# Films that contain germanium compared by ionisation energy, minimum direct gap and electron affinity

The following table brings together 18 films that contain germanium, with ionisation energy, minimum direct gap and electron affinity for each, as calculated with HSE06@PBE in the program GPAW. The crystal structures used here had previously been brought to equilibrium with PBEsol.

```
crystal,crystal structure,film,ionisation energy (eV),minimum direct gap (eV),electron affinity (eV)
Si2Ge2F(010),–,"13 Å, H-capped, F at the surface",7.004,1.15,6.10
GeSnO4(010),P2_1/c,4.9 Å,8.839,2.79,6.07
GeO2(100),rutile,6.6 Å,9.802,4.15,5.78
ZnTl2GeSe4(100),I-42m,4.0 Å,5.954,1.45,4.50
GeS2(110),I-42d,7.9 Å,7.376,3.05,4.35
CdGeP2(110),I-42d,8.1 Å,5.738,1.71,4.23
Ge2N2O(110),Cmc2_1,19.7 Å,7.553,3.57,4.10
Ge4Sn2Te3Se3(010),Cm,18.8 Å,4.558,0.71,3.98
MgGeAs2(010),Pna2_1,8.4 Å,5.609,1.92,3.94
GeTe2O6(010),P2_1/c,13.7 Å,7.853,4.00,3.85
SiGeN2O(010),Cc,5.6 Å,7.247,3.49,3.82
Ge5Te3S2(010),Cm,8.0 Å,4.980,1.25,3.79
Ge2TeS(11-20),R3m,8.0 Å,4.989,1.30,3.79
GeS(11-20),R3m,7.5 Å,5.172,1.46,3.77
Si3Ge(11-20),R3m,"3.9 Å, H-capped",5.459,2.85,2.61
RbGeCl3(100),P2_1/m,10.9 Å,6.537,4.77,1.81
Y2HfGeO7(010),Cm,13.9 Å,6.942,5.37,1.63
Li4SiGeO6(010),Cm,14.2 Å,7.351,6.07,1.39
```

As a rule, crystals with a higher ionisation energy here also have a larger minimum direct gap, though the pattern is not without exceptions. Not every crystal follows suit. Although GeSnO4(010) exceeds RbGeCl3(100) in ionisation energy, with 8.839 eV against 6.537 eV, its minimum direct gap of 2.79 eV is smaller than that of RbGeCl3(100), which is 4.77 eV. Another counterexample comes from Si2Ge2F(010) and Si3Ge(11-20). Although Si2Ge2F(010) has a higher ionisation energy (7.004 eV versus 5.459 eV), its minimum direct gap is smaller than that of Si3Ge(11-20), at 1.15 eV against 2.85 eV. A near tie in ionisation energy (7.004 eV for Si2Ge2F(010), 6.942 eV for Y2HfGeO7(010)) does not carry over to the minimum direct gap, which is 1.15 eV for Si2Ge2F(010) and 5.37 eV for Y2HfGeO7(010).